For 12 films that contain lithium, the mean nearest-neighbour distance and surface energy were calculated with rigid-ion Morse, using LAMMPS. The results are given in the table below.

```
crystal,crystal structure,film,mean nearest-neighbour distance (Å),surface energy (J/m²)
Li2MnO2(0001),P-3m1,15.7 Å,2.033,0.7
Li2SnO3(100),Cmc2_1,5.0 Å,1.903,0.7
Li4SiGeO6(010),Cm,9.5 Å,1.736,0.8
Li2GeO3(110),Cmc2_1,14.3 Å,1.779,0.9
Li2SiO3(110),Cmc2_1,9.3 Å,1.698,1.0
CaLi2GeO4(100),I-42m,10.3 Å,1.852,1.2
Li2TiO3(010),Immm,7.9 Å,1.940,1.2
CaLi2SiO4(100),I-42m,10.1 Å,1.784,1.2
LiScO2(001),P4_12_12,8.2 Å,1.979,1.3
Li2O(311),antifluorite,5.5 Å,1.901,1.4
LiFeO2(001),I4_1/amd,6.1 Å,1.998,2.2
LiAlO2(11-20),R-3m,12.7 Å,1.891,2.6
```

No clear connection between the mean nearest-neighbour distance and the surface energy can be seen among these crystals. Although the mean nearest-neighbour distance of Li2SnO3(100) (1.903 Å) is close to that of LiAlO2(11-20) (1.891 Å), their surface energy differs clearly: 0.7 J/m² against 2.6 J/m².